A table of formation energies for crystals that contain tellurium

For 17 crystals that contain tellurium, the formation energies were calculated with PBE using Quantum ESPRESSO 7.5, and the results are given below. The mean atomic mass is taken from the formula, so it is not an output of the calculations.

\begin{tabular}{lrr}
\hline
crystal & mean atomic mass (u) & formation energy (eV/atom) \\
\hline
Mg4CdTeS4 (R3m) & 47 & -1.126 \\
Ge3TeSeS (Cm) & 76 & -0.158 \\
GaSbTeS2 (Imm2) & 77 & -0.184 \\
ScCoTe (half-Heusler) & 77 & -0.747 \\
Zn7Te5Se2 (R3m) & 90 & -0.507 \\
Mn2ZnTe4 (spinel) & 98 & -0.233 \\
SrAlGaTe4 (I222) & 99 & -0.785 \\
Mn2InCuTe4 (I-42m) & 100 & -0.208 \\
Cd8Te3Se4S (P3m1) & 102 & -0.534 \\
ZnGa2Te4 (I-4) & 102 & -0.378 \\
MgZnCd2Te4 (Cm) & 103 & -0.548 \\
Mg2Cd2HgTe5 (P3m1) & 111 & -0.552 \\
GaIn2Te3 (Immm) & 114 & -0.267 \\
Pb4TeS3 (C2/m) & 132 & -0.494 \\
CdPb3Te2S2 (P4/mmm) & 132 & -0.364 \\
CdPb6Te5Se2 (R3m) & 154 & -0.314 \\
Hg5Te3Se2 (R3m) & 154 & -0.155 \\
\hline
\end{tabular}

Among these crystals, the formation energy is highest for Hg5Te3Se2 (-0.155 eV/atom) and lowest for Mg4CdTeS4 (-1.126 eV/atom). Comparing the mean atomic mass with the formation energy across the table reveals no clear pattern.

On average, the formation energy is -0.742 eV/atom for the 3 crystals that contain magnesium and -0.381 eV/atom for the rest. With a mean atomic mass of 76 u, Ge3TeSeS is very close to ScCoTe (77 u), but its formation energy of -0.158 eV/atom differs clearly from the -0.747 eV/atom of ScCoTe.